Crystals that contain zinc: effective hole mass and formation energy

Here we look at 7 crystals that contain zinc. Their effective hole mass and formation energy were calculated with BLYP+D3 in SIESTA 5.4.2 and are given in the table. Note for the mean atomic mass: it comes from the formula alone, not from the calculations.

```
crystal            hole mass (mₑ)  formation energy (eV/atom)  mean atomic mass (u)
Mg3ZnSO3 (Amm2)              0.55                      −2.222                  27.3
Mg3ZnS2O2 (Cmmm)             1.35                      −1.808                  29.3
CaZn2CdO4 (Amm2)             0.72                      −2.007                  43.4
MgZnSe2 (Pca2_1)             0.42                      −1.147                  61.9
Zn6Cd2TeSeS6 (Pm)            0.33                      −0.848                  63.5
ZnSe (wurtzite)              0.27                      −0.735                  72.2
ZnCd2Te3 (Cm)                0.15                      −0.418                 112.2
```

Crystals with a higher formation energy mostly have a higher mean atomic mass as well. The tendency does not hold everywhere. Compare Mg3ZnS2O2 and CaZn2CdO4: the formation energy is −1.808 eV/atom for Mg3ZnS2O2 and −2.007 eV/atom for CaZn2CdO4, while the mean atomic mass is 29.3 u for Mg3ZnS2O2 and 43.4 u for CaZn2CdO4, so the mean atomic mass of Mg3ZnS2O2 is lower. The formation energy spans from −2.222 eV/atom for Mg3ZnSO3 to −0.418 eV/atom for ZnCd2Te3.